# Table: density of states near the Fermi level and work function for films with (11-20) faces

Here are the calculated density of states near the Fermi level and work function for 12 films with (11-20) faces, obtained with PBEsol in VASP 6.6.1. Before these calculations, the structures were relaxed with PBE, a different method.

```
crystal            crystal structure                    film  DOS within 0.2 eV of the Fermi level (states/eV per atom)  work function (eV)
Ca2N(11-20)                        –  9 Å, Ca at the surface                                                       0.34                 2.4
Sc2SeC(11-20)                   R-3m                   5.3 Å                                                       0.41                 3.7
TiMo2N3(11-20)                     –  9 Å, Ti at the surface                                                       0.46                 3.8
TaNbC2(11-20)                  P-6m2                   9.2 Å                                                       0.57                 4.0
Nb2BP(11-20)                P6_3/mmc                   8.4 Å                                                       0.60                 4.1
NbN(11-20)                   WC type                  11.8 Å                                                       0.43                 4.1
CaAlSi(11-20)                  P-6m2                   8.4 Å                                                       0.54                 4.2
Si4Ge2SnC3(11-20)                R3m                   7.0 Å                                                       0.21                 4.6
Rh(11-20)                        hcp                   8.2 Å                                                       1.64                 4.7
TaWMo(11-20)                    P3m1                  11.3 Å                                                       0.67                 4.7
NiPd(11-20)                     R-3m                   5.4 Å                                                       1.84                 4.8
CdNiSe2(11-20)                   R3m                   6.1 Å                                                       0.81                 5.1
```

As a tendency, a higher density of states near the Fermi level goes with a larger work function. Compare TiMo2N3(11-20) with Si4Ge2SnC3(11-20): density of states near the Fermi level 0.46 states/eV per atom against 0.21 states/eV per atom, work function 3.8 eV against 4.6 eV. The density of states near the Fermi level of TiMo2N3(11-20) is higher, and still its work function is smaller. The work function is largest for CdNiSe2(11-20) (5.1 eV) and smallest for Ca2N(11-20) (2.4 eV).